Here we look at 14 crystals that contain nickel. Their mean nearest-neighbour distance and density, as listed below, are results of calculations with PBEsol, performed in GPAW. Only the mean atomic mass is not a calculated quantity here, as it follows from the formula.

```
crystal          structure  mean atomic mass (u)  mean nearest-neighbour distance (Å)  density (g/cm³)
NiH3                  R-3c                 15.43                               1.5702             4.35
Ni8Si5Ge3               Cm                 51.74                               2.2876             6.96
CoNi2PtSi4          P2_1/m                 60.47                               2.2927             7.96
NiAsS                P2_13                 55.23                               2.3108             6.22
NiGe                  Pnma                 65.66                               2.3240             8.31
NiGeAs        half-Heusler                 68.75                               2.4864             7.24
ZrZnNi4              F-43m                 65.23                               2.4893             8.70
In2Ni3Cu3Sb2          Pmm2                 83.99                               2.4906             8.77
FeNi2Pt               Pmm2                 92.08                               2.5209            12.70
NiCuSn2              P-3m1                 89.91                               2.5560             8.57
Y2Ni2SiTe              R3m                 75.15                               2.5833             6.48
NiCu2Ag             P4/mmm                 73.41                               2.5895             9.78
YHfNi4               F-43m                 83.69                               2.5927             9.92
In2NiAu4Sn            Pmm2                149.37                               2.7265            13.00
```

Among these crystals, the density is highest for In2NiAu4Sn and lowest for NiH3, with values of 13.00 g/cm³ and 4.35 g/cm³ respectively. There is a general tendency for the mean atomic mass to be higher where the density is higher.

The trend does not hold for ZrZnNi4 and Y2Ni2SiTe. Although the density of ZrZnNi4 is higher (8.70 g/cm³ compared with 6.48 g/cm³), its mean atomic mass of 65.23 u is lower than the 75.15 u of Y2Ni2SiTe. At first sight one might expect Y2Ni2SiTe, with its heavier atoms, to be the denser crystal. It is not, because each atom occupies more space: 19.3 Å³ for Y2Ni2SiTe against 12.4 Å³ for ZrZnNi4. Since density is mean atomic mass over volume per atom, this difference in volume decides the comparison. One more exception can be observed. Here NiCu2Ag shows a higher density than NiCuSn2, with 9.78 g/cm³ against 8.57 g/cm³, while the mean atomic mass of NiCu2Ag (73.41 u) is lower than that of NiCuSn2 (89.91 u). Although the atoms of NiCuSn2 are heavier on average than those of NiCu2Ag, NiCuSn2 has the lower density. This follows from the volumes per atom, 17.4 Å³ for NiCuSn2 and 12.5 Å³ for NiCu2Ag. Density equals mean atomic mass divided by volume per atom, and here the larger volume outweighs the larger mass. A word of caution is in order. Calculations like these do not reveal whether all of these crystals can be made, and some are known only on paper.